## Band gaps of crystals of space group F-43m

For 10 crystals of space group F-43m, the band gaps were obtained from PW91 calculations carried out with GPAW 26.7.0, and the results are collected in the following table. The crystal structures used in these calculations had previously been relaxed with PBEsol. Unlike the other columns, the mean atomic mass is determined by the formula alone and was not calculated.

| crystal | mean atomic mass (u) | band gap (eV) |
|---|---|---|
| MgZnGa4O8 | 35.5 | 2.94 |
| SrCaNbFeO6 | 37.2 | 0.00 |
| Cr4AlCuS8 | 39.6 | 0.00 |
| ZnGa4CdO8 | 41.8 | 2.06 |
| SrCaTaFeO6 | 46.0 | 0.00 |
| CsRbTiCl6 | 53.2 | 2.22 |
| CsRbZrCl6 | 58.0 | 3.63 |
| MnFePdSi | 61.3 | 0.00 |
| CaMn4ZnSe8 | 68.4 | 0.00 |
| CsRbPbCl6 | 70.9 | 1.32 |

Averaged over the 3 crystals that contain calcium, the band gap is 0.00 eV. For the remaining crystals the average is 1.74 eV. No clear relation between the mean atomic mass and the band gap appears in this table.